## Films that contain rhodium: surface energy, mean nearest-neighbour distance, density of states near the Fermi level and work function

The table below gives calculated values of the surface energy, mean nearest-neighbour distance, density of states near the Fermi level and work function for 8 films that contain rhodium. All calculations used PBE as implemented in SIESTA.

| crystal | crystal structure | film | surface energy (J/m²) | mean nearest-neighbour distance (Å) | DOS within 0.2 eV of the Fermi level (states/eV per atom) | work function (eV) |
|---|---|---|---|---|---|---|
| RhRu(11-20) | R-3m | 6.7 Å | 2.76 | 2.582 | 1.6 | 4.179 |
| Rh3W(0001) | P6_3/mmc | 4.3 Å | 2.44 | 2.531 | 1.4 | 4.869 |
| PtRh(10-10) | R-3m | 5.5 Å | 2.16 | 2.649 | 2.0 | 5.072 |
| RhO2(001) | rutile | 7.7 Å | 2.04 | 1.921 | 0.9 | 5.278 |
| AlRh(110) | CsCl type | 12.7 Å | 1.90 | 2.560 | 0.3 | 4.690 |
| RhIrO4(100) | Cmmm | 6.4 Å | 1.67 | 1.959 | 0.9 | 6.081 |
| MgRh(110) | CsCl type | 6.6 Å | 1.66 | 2.675 | 1.0 | 4.022 |
| Al4CuRh(100) | I422 | 6.0 Å | 1.63 | 2.494 | 0.6 | 4.105 |

At 2.76 J/m², the surface energy of RhRu(11-20) is the highest in the table. That of Al4CuRh(100), 1.63 J/m², is the lowest. There is a clear tendency for the surface energy to be higher in crystals whose density of states near the Fermi level is higher. For MgRh(110) and AlRh(110), the trend does not hold: the density of states near the Fermi level is 1.0 states/eV per atom for MgRh(110) and 0.3 states/eV per atom for AlRh(110), whereas the surface energy is 1.66 J/m² and 1.90 J/m², respectively, so the surface energy of MgRh(110) is lower.